The following 17 crystals that contain bromine are listed with their band gaps, as calculated with LDA (VWN) in the program FLEUR. The geometries come from an earlier relaxation with PBEsol. The mean atomic mass requires no calculation beyond the formula, so it is not a computed result.

| crystal | band gap (eV) | mean atomic mass (u) |
|---|---|---|
| RbBr (rock salt) | 3.97 | 82.69 |
| Rb3I2Br (P4/mmm) | 3.11 | 98.35 |
| Na3I2Br (P4/mmm) | 1.87 | 67.11 |
| BaSr3Br2N2 (Pm) | 1.49 | 73.50 |
| CsPbBrCl2 (P4/mmm) | 1.48 | 98.18 |
| Tl3I2Br (P4/mmm) | 1.41 | 157.81 |
| TiZnBr6 (R-3) | 1.00 | 74.08 |
| In4I2BrCl (Cm) | 0.94 | 103.55 |
| In2IBr (C2/m) | 0.87 | 109.11 |
| RbGeI2Br (Cm) | 0.76 | 98.36 |
| CsRbSI3Br3 (R3m) | 0.66 | 96.76 |
| InBr (Cmcm) | 0.66 | 97.36 |
| Rb2Sn2BrCl5 (Cmmm) | 0.59 | 66.55 |
| AuBr (Cmcm) | 0.00 | 138.44 |
| MgCrPBr (Pmm2) | 0.00 | 46.79 |
| BaPbBr6 (R-3m) | 0.00 | 102.99 |
| Ni2AsBr (P-4m2) | 0.00 | 68.05 |

In this table, the band gap and the mean atomic mass show no clear relation to each other. On average, the band gap is 1.82 eV for the 5 crystals that contain rubidium and 0.81 eV for the rest.

The band gaps given here come from LDA (VWN), which usually gives smaller values than measurement. Some of the crystals considered here exist only on paper, and calculations like these do not show whether all of them can be made.